This table brings together the formation energy and band gap on the k-point mesh of 15 crystals that contain fluorine. The numbers come from calculations with PBE+U in VASP 6.6.1. Zero stands for any gap under 0.1 eV. Mean atomic masses are included for reference. They come from the formulas, not from the calculations.

| crystal | mean atomic mass (u) | formation energy (eV/atom) | gap on the k-point mesh (eV) |
|---|---|---|---|
| V3PbO4F6 (Fm-3m) | 38.4 | −2.54 | 0.0 |
| TlNiOF3 (P2_1) | 56.0 | −1.81 | 0.4 |
| NbNiO2F2 (C2/c) | 36.9 | −2.45 | 0.7 |
| CsFePtF5 (Imma) | 59.9 | −2.28 | 1.1 |
| CsCrOF3 (Pbam) | 43.0 | −2.65 | 1.1 |
| RbCoRhF6 (Imma) | 40.1 | −2.36 | 1.1 |
| NaFePdF6 (P4_2nm) | 33.2 | −2.35 | 1.3 |
| V3SbF12 (Im-3m) | 31.4 | −3.02 | 1.4 |
| K3MnF6 (P-1) | 28.6 | −3.00 | 1.8 |
| CoWO3F2 (Cmcm) | 47.0 | −2.23 | 2.8 |
| Na2MnF6 (P-3m1) | 23.9 | −2.81 | 3.0 |
| CrTl2F5 (Cmcm) | 69.5 | −2.58 | 3.2 |
| CaLiFe2F7 (Imma) | 26.5 | −3.10 | 3.4 |
| BaGaCoF7 (C2) | 39.9 | −3.17 | 3.5 |
| K2MgFeF6 (Cmmm) | 27.2 | −3.19 | 3.6 |

On the whole, the formation energy and the band gap on the k-point mesh run against each other: where the formation energy is higher, the band gap on the k-point mesh tends to be smaller. Compare CoWO3F2 with V3PbO4F6: the formation energy is higher for CoWO3F2 (−2.23 eV/atom against −2.54 eV/atom), while the band gap on the k-point mesh is larger (2.8 eV against 0.0 eV). The same happens with CrTl2F5 and V3SbF12. Although CrTl2F5 has the higher formation energy of the two (−2.58 eV/atom versus −3.02 eV/atom), its band gap on the k-point mesh is larger, with 3.2 eV for CrTl2F5 against 1.4 eV for V3SbF12. At the top of the range, the band gap on the k-point mesh of K2MgFeF6 is largest, at 3.6 eV. At the bottom sits V3PbO4F6, with 0.0 eV. The 5 crystals that contain oxygen have a mean band gap on the k-point mesh of 1.0 eV, compared with 2.3 eV for the rest. Close in formation energy (−2.54 eV/atom and −2.58 eV/atom), V3PbO4F6 and CrTl2F5 still end up well apart in band gap on the k-point mesh (0.0 eV and 3.2 eV).